### Crystals of four elements: effective electron mass and minimum direct gap

VASP 6.6.1 calculations with r2SCAN gave the effective electron mass and minimum direct gap of the 15 crystals of four elements in the table. Relaxation of the structures had been done earlier, with PBE. The mean atomic mass is given by the formula rather than calculated.

| crystal | mean atomic mass (u) | electron mass (mₑ) | minimum direct gap (eV) |
|---|---|---|---|
| TaNb2VO10 (P1) | 41.3 | 1.661 | 1.887 |
| Al2In3Sb3P2 (Imm2) | 82.6 | 0.063 | 0.468 |
| LaY2ScO6 (R3) | 45.8 | 0.946 | 5.008 |
| La2AlGaO6 (R-3) | 47.1 | 1.671 | 4.976 |
| HfAl2PbO6 (R32) | 53.6 | 0.919 | 3.530 |
| Mg2ScGa3O8 (Cm) | 30.8 | 0.318 | 3.087 |
| NbPb2BiO6 (Pmm2) | 81.2 | 0.569 | 2.160 |
| K2TaNbO6 (R3m) | 44.8 | 0.645 | 2.701 |
| Y2GaInN4 (Cm) | 52.3 | 0.164 | 1.268 |
| ScAl2InN4 (P3m1) | 33.7 | 0.289 | 1.996 |
| TiSnPb2O6 (Pm) | 67.7 | 0.607 | 2.440 |
| LaYBr3Cl3 (P-6) | 71.7 | 2.536 | 3.905 |
| SrTi2SnO6 (Fm-3m) | 39.8 | 0.654 | 1.858 |
| Ga6SbAsP4 (Cm) | 61.6 | 0.091 | 0.489 |
| Ba3GaPO7 (P6_3mc) | 52.1 | 0.533 | 3.707 |

On the whole, the minimum direct gap is larger for crystals whose effective electron mass is larger. The tendency fails for TaNb2VO10 compared with Ba3GaPO7. Its effective electron mass is larger (1.661 mₑ against 0.533 mₑ), but its minimum direct gap is smaller (1.887 eV against 3.707 eV). The effective electron mass ranges from 0.063 mₑ for Al2In3Sb3P2 to 2.536 mₑ for LaYBr3Cl3.